# Crystals of space group Cc that contain sulfur: volume per atom and lattice parameter c

Calculations with r2SCAN in GPAW give the volume per atom and lattice parameter c of the 6 crystals of space group Cc that contain sulfur listed here.

| crystal | volume per atom (Å³) | c (Å) |
|---|---|---|
| SnSeS | 30.5 | 6.54 |
| Ga2TeSeS | 27.5 | 7.22 |
| InCuSeS | 22.9 | 6.97 |
| Na3BSe2S | 22.6 | 8.64 |
| AlGaS3 | 22.0 | 7.05 |
| Cu2SnS3 | 20.1 | 6.68 |

No consistent pattern links the volume per atom to the lattice parameter c in these data. The largest lattice parameter c in the table belongs to Na3BSe2S (8.64 Å), the smallest to SnSeS (6.54 Å).